The band gaps listed here for 8 crystals of space group C2 that contain nitrogen are calculated values (r2SCAN, VASP). Before the property calculations, each structure was relaxed with PBE. The mean atomic mass follows directly from each formula and is not an output of the calculations.

| crystal | mean atomic mass (u) | band gap (eV) |
|---|---|---|
| Al4N3F3 | 20.69 | 3.5 |
| Sc3GaIn2N6 | 43.19 | 2.3 |
| Sc3Ga2InN6 | 39.43 | 2.1 |
| ScGaN2 | 35.67 | 1.9 |
| TiMoN | 52.61 | 0.0 |
| ZrHfTi2Cr2N6 | 46.12 | 0.0 |
| Zr2HfTiN4 | 58.10 | 0.0 |
| ZrHf2CN2 | 81.37 | 0.0 |

Averaged over the 3 crystals that contain zirconium, the band gap is 0.0 eV, against 2.0 eV for the rest. A larger band gap generally goes with a lower mean atomic mass here, though not in every case. An exception: Sc3GaIn2N6 has a larger band gap than ScGaN2 (2.3 eV against 1.9 eV), yet its mean atomic mass is higher (43.19 u against 35.67 u).